**Crystals that contain hafnium: volume per atom, electron–phonon coupling constant, c-axis phonon-limited resistivity at 300 K and electron mean free path at 300 K**

This table holds volume per atom, electron–phonon coupling constant, c-axis phonon-limited resistivity at 300 K and electron mean free path at 300 K of 11 crystals that contain hafnium. Each value is a PBEsol result from the unnamed code.

| crystal | structure | volume per atom (Å³) | electron–phonon coupling λ | c-axis phonon-limited resistivity at 300 K (μΩ cm) | electron mean free path at 300 K (nm) |
|---|---|---|---|---|---|
| HfVMoC2 | R3m | 11.80 | 0.32 | 23.5 | 8 |
| ScHfN2 | P4/mmm | 11.21 | 0.39 | 9.1 | 12 |
| ZrHfC2 | I4_1/amd | 12.47 | 0.17 | 15.1 | 23 |
| HfTaNb2N4 | P-6m2 | 10.65 | 0.21 | 59.9 | 13 |
| HfTaNb2C4 | I-4m2 | 11.26 | 0.67 | 32.3 | 5 |
| HfTiSi | P-62m | 16.77 | 0.17 | 12.8 | 9 |
| HfN | NiAs type | 11.42 | 0.36 | 7.1 | 10 |
| Zr3HfAl2C2 | P3m1 | 16.82 | 0.23 | 57.4 | 11 |
| Hf2InC | R3m | 17.24 | 0.15 | 74.1 | 19 |
| HfTaV2Ge2 | P4mm | 15.45 | 0.31 | 44.2 | 7 |
| HfTi2NbN4 | P-6m2 | 10.14 | 0.54 | 15.5 | 4 |

The volume per atom ranges from 10.14 Å³ for HfTi2NbN4 to 17.24 Å³ for Hf2InC. As a rule, where the volume per atom is larger, the electron–phonon coupling constant is smaller. Against the trend, HfVMoC2 has a larger volume per atom than HfTaNb2N4, 11.80 Å³ against 10.65 Å³, and an electron–phonon coupling constant that is larger, 0.32 against 0.21. Also against the tendency: Zr3HfAl2C2 has a larger volume per atom than ZrHfC2 (16.82 Å³ and 12.47 Å³), while its electron–phonon coupling constant is larger (0.23 and 0.17).